Calculated values of the formation energy and effective electron mass are reported for 10 crystals that contain antimony. All calculations were performed with SIESTA at the vdW-DF-C09 level.

| crystal | structure | formation energy (eV/atom) | electron mass (mₑ) |
|---|---|---|---|
| InSb3S6 | R3m | -0.52 | 0.22 |
| Na2NbSbO6 | R-3 | -2.25 | 0.48 |
| GaSb3Te2S4 | Cm | -0.42 | 0.21 |
| LiSbSeO | R3m | -1.04 | 0.37 |
| Li2TaSbO6 | R3 | -2.33 | 0.70 |
| ScGe2SbS5 | P3m1 | -0.93 | 0.72 |
| Li2VSbO6 | R-3 | -2.09 | 1.02 |
| InSi2SbO8 | I-4m2 | -2.02 | 0.26 |
| SbSeS | C2/m | -0.33 | 0.24 |
| Al4SbAs3 | Amm2 | -0.38 | 0.15 |

A broad inverse correlation between effective electron mass and formation energy is observed, with a larger effective electron mass mostly going together with a lower formation energy. One counterexample is found in ScGe2SbS5, whose effective electron mass is larger than that of Na2NbSbO6 (0.72 mₑ against 0.48 mₑ) while its formation energy is higher (-0.93 eV/atom against -2.25 eV/atom). The mean effective electron mass is 0.70 mₑ for the 3 members that contain lithium and 0.33 mₑ for the remainder of the set. The effective electron masses range from 0.15 mₑ for Al4SbAs3 to 1.02 mₑ for Li2VSbO6.